**Crystals of space group R3m, calculated mean nearest-neighbour distance, maximum zone-centre phonon frequency without LO shift and minimum optical phonon frequency**

VASP calculations with r2SCAN provided the mean nearest-neighbour distance, maximum zone-centre phonon frequency without LO shift and minimum optical phonon frequency of the 7 crystals of space group R3m in the table.

```
crystal   mean nearest-neighbour distance (Å)  max. phonon at Γ, no LO shift (cm⁻¹)  min. optical phonon at Γ (cm⁻¹)
Hg2TeS                                   2.64                                 234.6                             16.1
TlSiP                                    2.44                                 466.3                             31.2
MgScGaO4                                 1.97                                 684.9                            119.6
Si6SnPb                                  2.45                                 447.6                             63.3
GaBAs2                                   2.18                                 648.3                             88.7
GaIn3As4                                 2.57                                 253.3                             38.1
MgHgTe2                                  2.81                                 242.5                             27.9
```

- The mean nearest-neighbour distance ranges from 1.97 Å for MgScGaO4 to 2.81 Å for MgHgTe2.
- The mean nearest-neighbour distance tends to fall as the maximum zone-centre phonon frequency without LO shift rises across the table.
- Although MgHgTe2 has a higher maximum zone-centre phonon frequency without LO shift than Hg2TeS (242.5 cm⁻¹ and 234.6 cm⁻¹), its mean nearest-neighbour distance of 2.81 Å is larger than the 2.64 Å of Hg2TeS.